Comparing surface energy, mean nearest-neighbour distance and electron affinity across films with (11-20) faces that contain fluorine

Below are 8 films with (11-20) faces that contain fluorine. Their surface energy, mean nearest-neighbour distance and electron affinity come from calculations with PBE, run in Quantum ESPRESSO 7.5.

| crystal | crystal structure | film | surface energy (J/m²) | mean nearest-neighbour distance (Å) | electron affinity (eV) |
|---|---|---|---|---|---|
| Ca2NF(11-20) | R-3m | 7.1 Å | 1.1 | 2.29 | 1.972 |
| HfAlN2F(11-20) | P-6m2 | 6.6 Å | 0.9 | 1.84 | 4.202 |
| CaHfO2F2(11-20) | R3m | 3.7 Å | 0.6 | 2.06 | 1.732 |
| Y2ClF(11-20) | R3m | 7.4 Å | 0.6 | 2.44 | 2.864 |
| SrPbF4(11-20) | R-3m | 6.3 Å | 0.4 | 2.47 | 1.518 |
| Ca2ClF3(11-20) | R3m | 3.9 Å | 0.4 | 2.28 | 1.759 |
| BePdF6(11-20) | R-3 | 7.2 Å | 0.4 | 1.73 | 9.253 |
| Rb2LiFeF6(11-20) | P-3m1 | 6.1 Å | 0.2 | 2.08 | 4.035 |

The electron affinity is largest for BePdF6(11-20) (9.253 eV) and smallest for SrPbF4(11-20) (1.518 eV). The mean nearest-neighbour distance and the electron affinity tend to move in opposite directions. A crystal with a larger mean nearest-neighbour distance usually has a smaller electron affinity. Y2ClF(11-20) and CaHfO2F2(11-20) go against this tendency. Y2ClF(11-20) has the larger mean nearest-neighbour distance of the two (2.44 Å and 2.06 Å), but its electron affinity of 2.864 eV is larger than that of CaHfO2F2(11-20), which is 1.732 eV.